The table below lists the surface energy and mean nearest-neighbour distance of 8 films that contain tin, calculated with PET-OMAD-S in UPET 0.3.1.

| crystal | crystal structure | film | surface energy (J/m²) | mean nearest-neighbour distance (Å) |
|---|---|---|---|---|
| SnTe2(001) | Pa-3 | 14.9 Å | 0.090 | 2.8513 |
| AuSn4(010) | Ccce | 5.9 Å | 0.366 | 2.8186 |
| Na6ZnSn2(010) | C2/m | 8.1 Å | 0.400 | 2.9087 |
| SnPbSeS(11-20) | R3m | 6.4 Å | 0.531 | 2.6476 |
| Li2CdGe2Sn(11-20) | R3m | 4.5 Å | 0.553 | 2.6701 |
| SnP(100) | I4mm | 5.8 Å | 0.814 | 2.5928 |
| SnO2(001) | Fd-3m | 8.9 Å | 0.929 | 2.0756 |
| MgCuSn(110) | half-Heusler | 8.7 Å | 0.948 | 2.6075 |

In most cases a crystal with a larger mean nearest-neighbour distance than another has a lower surface energy. One pair that goes against it is Na6ZnSn2(010) (mean nearest-neighbour distance 2.9087 Å, surface energy 0.400 J/m²) and SnTe2(001) (mean nearest-neighbour distance 2.8513 Å, surface energy 0.090 J/m²). Na6ZnSn2(010) has the larger mean nearest-neighbour distance, yet its surface energy is higher. The largest mean nearest-neighbour distance in the table belongs to Na6ZnSn2(010) (2.9087 Å), the smallest to SnO2(001) (2.0756 Å).